**Calculated minimum direct gaps of crystals of three elements**

Calculations with FLEUR at the PBE level have now been completed for 14 crystals of three elements, and the table gives their minimum direct gaps. Unlike the other columns, the mean atomic mass comes from the formula and not from the calculations.

| crystal | mean atomic mass (u) | minimum direct gap (eV) |
|---|---|---|
| Ba3BiN (P6_3/mmc) | 127.0 | 0.753 |
| Ga2CdTe4 (I-4) | 108.9 | 1.052 |
| Zn2TeS (P-4m2) | 72.6 | 0.917 |
| SiPbC2 (P3m1) | 64.8 | 0.250 |
| InAgO2 (P6_3/mmc) | 63.7 | 0.910 |
| KMgSb (P4/nmm) | 61.7 | 1.268 |
| ZrHfO4 (P2_1/c) | 55.6 | 3.714 |
| LuNbO4 (Cmmm) | 55.3 | 2.358 |
| SrSnO3 (Imma) | 50.9 | 1.665 |
| GeSnO3 (cubic perovskite) | 47.9 | 2.437 |
| Mg3Se2S (P3m1) | 43.8 | 2.594 |
| SrTiO3 (cubic perovskite) | 36.7 | 2.187 |
| ZrSi3O8 (C222) | 25.3 | 4.514 |
| Si3GeO8 (C2/m) | 23.7 | 3.565 |

Looking across the table, mean atomic mass tends to fall as minimum direct gap rises, although the trend is not strict. Against this trend, ZrHfO4 has a larger minimum direct gap than SrTiO3 (3.714 eV and 2.187 eV), but its mean atomic mass of 55.6 u is higher than the 36.7 u of SrTiO3. Averaged over the 8 crystals that contain oxygen, the minimum direct gap is 2.669 eV, compared with 1.139 eV for all others. Among these crystals, ZrSi3O8 has the largest minimum direct gap (4.514 eV) and SiPbC2 the smallest (0.250 eV).